Using VASP 6.6.1 with r2SCAN, we computed the density and volume per atom of 17 crystals of four elements, and the table reports the results.

| crystal | density (g/cm³) | volume per atom (Å³) |
|---|---|---|
| NaSr2SiBr (P4mm) | 2.3 | 43.541 |
| KIn3Sb2Te2 (P-4m2) | 4.6 | 39.745 |
| ZnCdHg2Te4 (Pmm2) | 6.7 | 33.581 |
| Ga2In2Te3Se (Pmm2) | 6.5 | 26.688 |
| Na2SrSiS4 (I-4) | 2.4 | 24.893 |
| CdGeAsP (Cc) | 5.1 | 23.828 |
| CuGe4Te2Se3 (I4mm) | 6.0 | 23.231 |
| InCuAu2Sn (P3m1) | 11.5 | 19.932 |
| AlGa2Ag3S6 (P31m) | 5.1 | 18.665 |
| InCu2Au2Sb (I4mm) | 11.5 | 18.160 |
| Ti4Co3IrSb4 (P-43m) | 8.3 | 17.420 |
| BaHf2SnO6 (P4/mmm) | 8.3 | 14.126 |
| CoNi7Si4Ge4 (Pm) | 7.2 | 12.534 |
| NbMo3SiC3 (Immm) | 7.7 | 11.949 |
| ZrNb2GeO8 (I-42m) | 6.2 | 10.596 |
| HfTi2CN2 (Immm) | 8.3 | 10.507 |
| CrW2MoC4 (Cm) | 11.8 | 9.953 |

As a rule, though not without exceptions, the crystals with the larger volumes per atom show the lower densities. InCuAu2Sn runs against this trend. Its volume per atom is larger than that of ZrNb2GeO8 (19.932 Å³ against 10.596 Å³), yet its density is higher (11.5 g/cm³ against 6.2 g/cm³). For InCuAu2Sn the volume per atom is larger than for ZrNb2GeO8, yet its density is higher. The reason is the mean atomic mass, which is 138.20 u for InCuAu2Sn and 39.80 u for ZrNb2GeO8. As density is this mass divided by the volume per atom, the heavier atoms of InCuAu2Sn more than compensate for the extra volume. A mean density of 9.7 g/cm³ is found for the 3 crystals that contain copper, compared with 6.5 g/cm³ for the rest. Among these crystals, CrW2MoC4 has the highest density, 11.8 g/cm³, and NaSr2SiBr the lowest, 2.3 g/cm³.